The table lists the band gap, ionisation energy and electron affinity of 12 films that contain oxygen, as calculated at the HSE06@PBE level with GPAW 26.7.0. The calculations were based on structures relaxed in advance with r2SCAN.

| crystal | crystal structure | film | band gap (eV) | ionisation energy (eV) | electron affinity (eV) |
|---|---|---|---|---|---|
| LaLuO3(11-20) | P3m1 | 7.5 Å | 4.333 | 5.473 | 1.140 |
| HfO2(001) | P2_1/c | 13.1 Å | 5.547 | 8.306 | 2.759 |
| MgZnO2(001) | – | 8 Å, Zn at the surface | 3.132 | 6.282 | 3.150 |
| YNbO4(001) | P2/c | 10.5 Å | 5.556 | 8.382 | 2.826 |
| NaHO(010) | P2_1/m | 8.4 Å | 4.286 | 5.664 | 1.378 |
| Zn3SO2(110) | Cmc2_1 | 5.1 Å | 3.395 | 7.380 | 3.984 |
| KClO3(11-20) | R3m | 17.1 Å | 6.647 | 7.411 | 0.764 |
| ZnO(110) | zinc blende | 8.0 Å | 2.881 | 7.393 | 4.512 |
| Ta2O5(010) | Cmmm | 19.5 Å | 2.833 | 6.823 | 3.989 |
| AlInO3(11-20) | R3c | 10.3 Å | 3.379 | 7.792 | 4.413 |
| BiPO4(001) | Cmcm | 10.8 Å | 5.367 | 8.278 | 2.911 |
| SiO2(110) | rutile | 11.9 Å | 6.075 | 9.328 | 3.253 |

- A larger band gap is, in most cases, accompanied by a smaller electron affinity.
- SiO2(110) goes against this: its band gap is larger than that of NaHO(010) (6.075 eV against 4.286 eV), yet its electron affinity is larger (3.253 eV against 1.378 eV).
- The mean electron affinity is 3.882 eV for the 3 crystals that contain zinc and 2.604 eV for those that do not.
- The electron affinity ranges from 0.764 eV for KClO3(11-20) to 4.512 eV for ZnO(110).